### The density and band gap of crystals of space group Pnma that contain oxygen

This table collects calculated density and band gap for 8 crystals of space group Pnma that contain oxygen. The calculations were carried out in VASP 6.6.1 with PBE.

| crystal | density (g/cm³) | band gap (eV) |
|---|---|---|
| LuScO3 | 7.2 | 4.557 |
| CaSO3 | 2.8 | 4.393 |
| LiTaGeO5 | 5.6 | 3.904 |
| GeO2 | 4.4 | 2.714 |
| HfPbO3 | 10.2 | 2.708 |
| MgTiO3 | 4.0 | 2.406 |
| La2S2O | 5.1 | 2.173 |
| SrNbO3 | 5.7 | 0.000 |

The band gap is largest for LuScO3, at 4.557 eV, and smallest for SrNbO3, at 0.000 eV. For these crystals, the density and the band gap seem to vary independently of each other. LiTaGeO5 and SrNbO3 have almost the same density (5.6 g/cm³ and 5.7 g/cm³), but their band gap differs clearly, at 3.904 eV and 0.000 eV.